The table lists ionisation energy and band gap for 8 films with (100) faces, all calculated with PBE in SIESTA 5.4.2. The crystal structures used here come from relaxations done with r2SCAN.

```
crystal          crystal structure    film  ionisation energy (eV)  band gap (eV)
KHF2(100)                   I4/mcm  13.7 Å                   8.002           7.21
LaTaSiGeO8(100)              I-4m2   3.5 Å                   6.478           1.81
ZrGeO4(100)                   Cmmm   6.5 Å                   7.751           1.65
Cs2S3(100)                  Cmc2_1  15.1 Å                   3.831           1.51
ZnHg2TeS2(100)                Imm2   8.6 Å                   5.567           1.49
ScIn2N3(100)                Cmc2_1   5.3 Å                   4.974           0.84
CuSbS2(100)                   Pnma  12.0 Å                   5.082           0.27
Sr4CoCuN4(100)                C2/m   6.2 Å                   1.357           0.16
```

The ionisation energy broadly follows the band gap: a larger band gap usually comes with a higher ionisation energy. The trend fails for Cs2S3(100) and CuSbS2(100). Although the band gap of Cs2S3(100) is larger (1.51 eV, against 0.27 eV), its ionisation energy is lower, at 3.831 eV against 5.082 eV. The highest ionisation energy in the table is that of KHF2(100) (8.002 eV), the lowest that of Sr4CoCuN4(100) (1.357 eV).